**Table of volume per atom and density, crystals of space group Fm-3m that contain oxygen**

This table holds calculated volume per atom and density for 7 crystals of space group Fm-3m that contain oxygen. The calculations used optB86b-vdW as implemented in VASP. Calculations of this kind say nothing about synthesis. Some of the crystals listed exist only on paper.

\begin{tabular}{lrr}
\hline
crystal & volume per atom (Å³) & density (g/cm³) \\
\hline
Ba2TlRuO6 & 14.561 & 7.71 \\
Ba2RuSnO6 & 13.753 & 7.13 \\
Ba2RuBO6 & 11.341 & 7.07 \\
Ba2AlRuO6 & 12.308 & 6.73 \\
Ba2TiRuO6 & 12.890 & 6.69 \\
Ba2ZrSnO6 & 14.518 & 6.64 \\
Ba2TiSnO6 & 13.477 & 6.62 \\
\hline
\end{tabular}

In this set, the density is no guide to the volume per atom. Density in g/cm³ is 1.6605 times the mean atomic mass in u divided by the volume per atom in Å³. Mean volume per atom: 13.916 Å³ for the 3 crystals that contain tin, 12.775 Å³ for the rest. For Ba2TlRuO6 the volume per atom is 14.561 Å³, the largest volume per atom listed. For Ba2RuBO6 it is 11.341 Å³, the smallest volume per atom listed.